Using Quantum ESPRESSO at the WC level, we calculated the minimum direct gaps of 7 crystals that contain nitrogen. The values are listed below. The geometries come from an earlier relaxation with r2SCAN. Note the mean atomic mass column: it comes straight from the formula rather than from the calculations.

| crystal | minimum direct gap (eV) | mean atomic mass (u) |
|---|---|---|
| Zr3N4 (I-43d) | 0.62 | 47.1 |
| SrZrN2 (R-3m) | 0.71 | 51.7 |
| ZrPbN2 (R-3m) | 1.12 | 81.6 |
| YSc2Ga2N5 (R3m) | 1.36 | 38.8 |
| Mg2TaN3 (C2/m) | 1.48 | 45.3 |
| HgSn2C3N6 (C2/m) | 1.66 | 46.5 |
| AlGaB4N6 (Pm) | 2.87 | 18.7 |

If the crystals are compared in pairs, the one with the higher mean atomic mass usually has the smaller minimum direct gap. ZrPbN2 and Zr3N4 go against this tendency. The mean atomic mass is higher for ZrPbN2 (81.6 u) than for Zr3N4 (47.1 u), whereas the minimum direct gap of ZrPbN2, 1.12 eV, is larger than that of Zr3N4, 0.62 eV. HgSn2C3N6 and YSc2Ga2N5 also go against the trend. The mean atomic mass of HgSn2C3N6 is higher than that of YSc2Ga2N5 (46.5 u and 38.8 u respectively), but the minimum direct gap of HgSn2C3N6, at 1.66 eV, is larger than the 1.36 eV found for YSc2Ga2N5. A similar mean atomic mass does not imply a similar minimum direct gap. For Zr3N4 and HgSn2C3N6 the mean atomic masses are 47.1 u and 46.5 u, whereas the minimum direct gaps are 0.62 eV and 1.66 eV. Bear in mind that these calculations say nothing about whether every crystal here can be synthesised. Some are known only as computed structures.